### Comparison of density, minimum optical phonon frequency and volume per atom across crystals of space group F-43m

Listed below are 8 crystals of space group F-43m with their density, minimum optical phonon frequency and volume per atom. All values were computed with PBEsol using SIESTA.

<table>
<tr><th>crystal</th><th>density (g/cm³)</th><th>min. optical phonon at Γ (cm⁻¹)</th><th>volume per atom (Å³)</th></tr>
<tr><td>CsRbInAgF6</td><td>5.20</td><td>−85.3</td><td>17.726</td></tr>
<tr><td>KGaHg2</td><td>9.08</td><td>67.1</td><td>23.326</td></tr>
<tr><td>KMg2Ga</td><td>2.55</td><td>94.7</td><td>25.652</td></tr>
<tr><td>Li2AuBi</td><td>9.19</td><td>94.0</td><td>18.972</td></tr>
<tr><td>LiTlGeF6</td><td>5.06</td><td>78.7</td><td>14.523</td></tr>
<tr><td>Li2AlAg</td><td>4.07</td><td>195.3</td><td>15.189</td></tr>
<tr><td>LuCu4Pt</td><td>12.63</td><td>95.2</td><td>13.681</td></tr>
<tr><td>MgScTlAg</td><td>7.82</td><td>88.3</td><td>20.246</td></tr>
</table>

Sorting by volume per atom gives no consistent order in minimum optical phonon frequency.

Imaginary phonon frequencies are listed here as negative values. A structure with one or more of them is not stable in this form.